The band gaps of 9 crystals of space group I-4 were computed at the PBE level with GPAW. The table below collects the results. Structural relaxation had been done earlier with LDA, and those structures were used as input. The mean atomic mass required no calculation. It was determined from the formula of each crystal. Band gaps calculated with PBE are usually smaller than measured ones.

```
crystal      band gap (eV)  mean atomic mass (u)
AgAuHgSiSe4            0.0                   106
AgAuHgSiTe4            0.0                   130
VGaAg2Te4              0.3                   106
AgAuHgSiS4             0.3                    83
YInAg2Te4              1.2                   116
NaAg2PS4               1.5                    50
HfGe5N8                1.7                    47
SiGe5N8                2.5                    36
Al2CdS4                3.1                    42
```

The mean band gap was 0.6 eV for the 6 crystals that contain silver, and 2.4 eV for the rest. A higher mean atomic mass generally went together with a smaller band gap. One exception was YInAg2Te4: its mean atomic mass was higher than that of AgAuHgSiSe4 (116 u against 106 u), yet its band gap was larger (1.2 eV against 0.0 eV).